Listed below are 6 crystals of space group Pm-3n that contain aluminium together with their formation energy and lattice parameter a, each obtained from a WC calculation in GPAW.

| crystal | formation energy (eV/atom) | a (Å) |
|---|---|---|
| Zr3Al | -0.264 | 5.478 |
| Nb3Al | -0.184 | 5.148 |
| V3Al | -0.129 | 4.768 |
| Ta3Al | -0.107 | 5.163 |
| AlW3 | -0.073 | 4.964 |
| Al3Sn | 0.202 | 5.404 |

The largest lattice parameter a in the table belongs to Zr3Al (5.478 Å). The smallest lattice parameter a belongs to V3Al (4.768 Å). There is no evident trend linking the lattice parameter a to the formation energy across these entries.